## Calculated lattice parameter b and density of crystals of space group Fmm2 that contain sulfur

This table holds calculated lattice parameter b and density for 10 crystals of space group Fmm2 that contain sulfur, obtained with LDA in SIESTA.

| crystal | b (Å) | density (g/cm³) |
|---|---|---|
| TiZnCu2Se2S2 | 7.701 | 4.887 |
| ZnCu2GeSe2S2 | 7.696 | 5.143 |
| Pb2Se3S | 8.895 | 7.471 |
| Zn2AlAgSe2S2 | 7.940 | 4.757 |
| ZnCu2PbSe2S2 | 7.911 | 5.968 |
| Li2ZnGeSe2S2 | 7.717 | 3.782 |
| TiAg4Se2S2 | 8.647 | 6.051 |
| ZnAu2GeSe2S2 | 8.122 | 7.010 |
| ZnCu2SnSe2S2 | 7.821 | 5.304 |
| ZnAg2GeSe2S2 | 7.889 | 5.358 |

Crystals with a higher density mostly had a larger lattice parameter b as well. One exception was ZnCu2SnSe2S2: its density was higher than that of Zn2AlAgSe2S2 (5.304 g/cm³ against 4.757 g/cm³), yet its lattice parameter b was smaller (7.821 Å against 7.940 Å). Across the table, the 4 crystals that contain copper had a mean lattice parameter b of 7.782 Å, and the others one of 8.202 Å.